Listed below are 6 crystals that contain aluminium with their minimum optical phonon frequency, elastic constant C11 and maximum zone-centre phonon frequency without LO shift, as calculated with PBE+D3 in SIESTA. The column of mean atomic masses was obtained from the formulas, not from the calculations.

| crystal | min. optical phonon at Γ (cm⁻¹) | mean atomic mass (u) | C11 (GPa) | max. phonon at Γ, no LO shift (cm⁻¹) |
|---|---|---|---|---|
| AlGaSbAs (P3m1) | 49.73 | 73 | 109.70 | 324 |
| AlGaSbP (P3m1) | 60.03 | 62 | 116.56 | 377 |
| Al2AsP (R3m) | 87.97 | 40 | 141.34 | 422 |
| Al5As3P2 (R3m) | 55.18 | 42 | 141.19 | 454 |
| Al2PN (R3m) | 151.72 | 25 | 180.81 | 640 |
| AlN (wurtzite) | 237.97 | 20 | 370.75 | 720 |

The highest elastic constant C11 was calculated for AlN, at 370.75 GPa, and the lowest elastic constant C11 for AlGaSbAs, at 109.70 GPa. Sorting by elastic constant C11 and sorting by mean atomic mass gave exactly opposite orders for all crystals in the table. The 3 crystals that contain arsenic had a mean elastic constant C11 of 130.74 GPa, the others a mean of 222.71 GPa.